Below are 12 crystals that contain tin. Their band gaps come from HSE06@PBE calculations run in GPAW. Structural relaxation was done first, with PBE, and the calculations here were run on the resulting structures. Mean atomic masses are given for comparison. They follow from the formula and are not an output of the calculations.

```
crystal    structure  mean atomic mass (u)  band gap (eV)
SnSe2          Fd-3m                 92.22           0.93
Cs4SnO4         C2/c                 79.37           3.84
SnPbO3           R32                 74.78           2.56
KSn3P3          Pnma                 69.74           1.58
Sn3Se2O4          C2                 64.23           1.65
Zr3Sn3N8          R3                 52.99           2.02
SnO2           I-42d                 50.24           3.79
HfZn4SnO8       P2/m                 49.05           3.17
ZrSn3O8        I-42m                 47.95           3.10
MgCdSn2O6         R3                 47.01           3.11
Rb2SnF6        P-3m1                 44.85           7.59
Sn2CN4            Pm                 43.64           0.78
```

There is no clear connection here between the mean atomic mass and the band gap. The largest band gap in the set belongs to Rb2SnF6 at 7.59 eV, the smallest to Sn2CN4 at 0.78 eV.